The table below lists mean nearest-neighbour distance, electron affinity and surface energy for 8 films with (11-20) faces that contain arsenic, all calculated at the PBEsol level with GPAW 26.7.0.

| crystal | crystal structure | film | mean nearest-neighbour distance (Å) | electron affinity (eV) | surface energy (J/m²) |
|---|---|---|---|---|---|
| AlGa2As3(11-20) | P3m1 | 4.0 Å | 2.41 | 3.75 | 0.599 |
| AlInAs2(11-20) | R3m | 8.3 Å | 2.49 | 4.07 | 0.631 |
| AlAs(11-20) | wurtzite | 4.0 Å | 2.41 | 3.78 | 0.656 |
| Al2BAs3(11-20) | P3m1 | 3.8 Å | 2.19 | 4.00 | 0.528 |
| AlGa2As2P(11-20) | P3m1 | 10.0 Å | 2.40 | 4.45 | 0.769 |
| Ga2SbAs(11-20) | P3m1 | 6.2 Å | 2.50 | 4.59 | 0.527 |
| AlBSbAs(11-20) | R3m | 5.8 Å | 2.13 | 4.17 | 0.779 |
| Al2SbAs(11-20) | P3m1 | 12.5 Å | 2.50 | 4.01 | 0.565 |

Among these crystals, Ga2SbAs(11-20) has the largest electron affinity (4.59 eV) and AlGa2As3(11-20) the smallest (3.75 eV). In this table, mean nearest-neighbour distance and electron affinity show no clear relation to each other.